The band gaps shown below were not measured but calculated, with PBE0 in VASP 6.6.1, for 15 crystals that contain selenium. It is important to know that the atomic positions and cell shapes came from an earlier relaxation with PBE. The values of mean atomic mass are not outcomes of the calculations but follow from the formula of each crystal. Calculations like these cannot tell us whether every one of these crystals can actually be made, and some of them exist only on paper.

```
crystal,structure,mean atomic mass (u),band gap (eV)
ZnSe,zinc blende,72.18,2.98
Cd5Te3Se2,I-4m2,110.28,1.76
Pb4SeS3,R-3m,125.49,1.51
Zn3PbTeSe2S,Pm,90.12,2.53
Zn3Hg2Te2Se2S,Cm,104.25,0.64
MgSe,zinc blende,51.64,4.20
LiGaSeS,P3m1,46.92,2.38
HfSeS,R3m,96.51,1.74
HgPbSeS,P3m1,129.71,1.53
CsRbSc2Se4,C2/m,78.02,3.08
MnSe,wurtzite,66.95,2.38
TaCu3Se4,P-43m,85.93,3.26
CdHgTeSe,R3m,129.89,0.89
Cs3K3ZnSe4,P6_3mc,81.57,3.12
BeCd2Se2S,I-4m2,70.64,2.82
```

Of all the crystals listed, MgSe has the largest band gap (4.20 eV) and Zn3Hg2Te2Se2S the smallest (0.64 eV). As a rule of thumb for this table, a higher mean atomic mass mostly comes with a smaller band gap, even if not every pair of crystals follows it. We should not expect the rule to hold for every pair. For TaCu3Se4 and LiGaSeS, the mean atomic mass values are 85.93 u and 46.92 u, so TaCu3Se4 has the higher one, but the band gap values are 3.26 eV and 2.38 eV, and the band gap of TaCu3Se4 is larger.